### Band gaps of crystals that contain scandium

For 9 crystals that contain scandium, the band gaps were calculated with mBJ, using VASP. The results are gathered in the table below. The crystal structures were relaxed beforehand with PBE, a different method from the one used for these values. The mean atomic mass in the table is not a result of the calculations. It follows directly from the formula.

| crystal | structure | band gap (eV) | mean atomic mass (u) |
|---|---|---|---|
| ScAlO3 | R32 | 5.642 | 23.99 |
| Sc2GaN3 | Immm | 1.887 | 33.61 |
| ScNbO4 | P-4m2 | 2.816 | 33.64 |
| Y2Sc2GaN5 | I4/mmm | 1.220 | 40.75 |
| Sr2ScNbO6 | I4/m | 3.878 | 40.91 |
| La2ScAlO6 | P4/mmm | 3.322 | 44.58 |
| YScInN3 | Imm2 | 2.108 | 48.45 |
| Y2ScIn2N5 | Immm | 2.132 | 52.24 |
| ScPb2BiO6 | Fm-3m | 2.468 | 76.43 |

In this table the band gap and the mean atomic mass show no clear relation to each other. The band gap of ScAlO3, 5.642 eV, is the largest in the table, while that of Y2Sc2GaN5, 1.220 eV, is the smallest.